Below are band gap and electron affinity for 10 films that contain gallium, as obtained from calculations with PBE in Quantum ESPRESSO 7.5.

| crystal | crystal structure | film | band gap (eV) | electron affinity (eV) |
|---|---|---|---|---|
| Al2GaP3(010) | Imm2 | 17.5 Å | 1.20 | 4.34 |
| VGaC2(10-10) | P6_3mc | 14.3 Å | 0.23 | 3.69 |
| GaInS3(010) | Cm | 5.8 Å | 1.91 | 4.33 |
| AlGa4P5(100) | I-4m2 | 5.8 Å | 0.51 | 4.96 |
| Ga3SbAsP(010) | Cm | 6.2 Å | 0.30 | 4.67 |
| Ga5As3P2(110) | – | 10 Å, P at the surface | 0.87 | 4.23 |
| Ga5Sb2As3(110) | – | 10 Å, Sb at the surface | 0.36 | 4.09 |
| K3GaP2(110) | C2/c | 14.6 Å | 1.15 | 2.30 |
| Al2GaIn2P5(010) | Cm | 8.0 Å | 1.42 | 4.06 |
| AgGaS2(110) | I-42d | 4.1 Å | 2.43 | 3.90 |

In this table, electron affinity and band gap appear unrelated. The electron affinity of Ga5Sb2As3(110) (4.09 eV) is close to that of Al2GaIn2P5(010) (4.06 eV), while their band gaps are 0.36 eV and 1.42 eV. The largest electron affinity in the table belongs to AlGa4P5(100) (4.96 eV), the smallest to K3GaP2(110) (2.30 eV).